**Summary of product of resistivity and mean free path, density, Drude plasma energy and density of states near the Fermi level for crystals that contain tantalum**

Listed below are 7 crystals that contain tantalum together with their product of resistivity and mean free path, density, Drude plasma energy and density of states near the Fermi level. Each value comes from a calculation with PW91 in VASP 6.6.1.

| crystal | resistivity × mean free path (×10⁻¹⁶ Ω m²) | density (g/cm³) | Drude plasma energy (eV) | DOS within 0.2 eV of the Fermi level (states/eV per atom) |
|---|---|---|---|---|
| TaMo (CsCl type) | 6.9 | 13.597 | 7.898 | 0.6 |
| TaNb (CsCl type) | 4.1 | 12.393 | 8.864 | 1.5 |
| TaV (CsCl type) | 3.9 | 12.075 | 8.076 | 1.8 |
| TaSi (CsCl type) | 7.0 | 11.017 | 6.491 | 0.8 |
| TaNbSi (P3m1) | 13.0 | 9.390 | 4.826 | 0.5 |
| TaAl2Rh (P4/mmm) | 11.3 | 9.083 | 5.134 | 0.5 |
| TiTaSi (P3m1) | 13.6 | 8.436 | 3.927 | 0.7 |

The density and the Drude plasma energy mostly move in the same direction. A crystal with a higher density usually also has a higher Drude plasma energy. Comparing TaMo with TaNb shows an exception. The density of TaMo is higher (13.597 g/cm³ against 12.393 g/cm³), while its Drude plasma energy is lower (7.898 eV against 8.864 eV).

The highest density in the table belongs to TaMo (13.597 g/cm³), and the lowest belongs to TiTaSi (8.436 g/cm³). Taking the 3 crystals that contain silicon as one group, their mean density is 9.614 g/cm³. The remaining crystals have a mean of 11.787 g/cm³.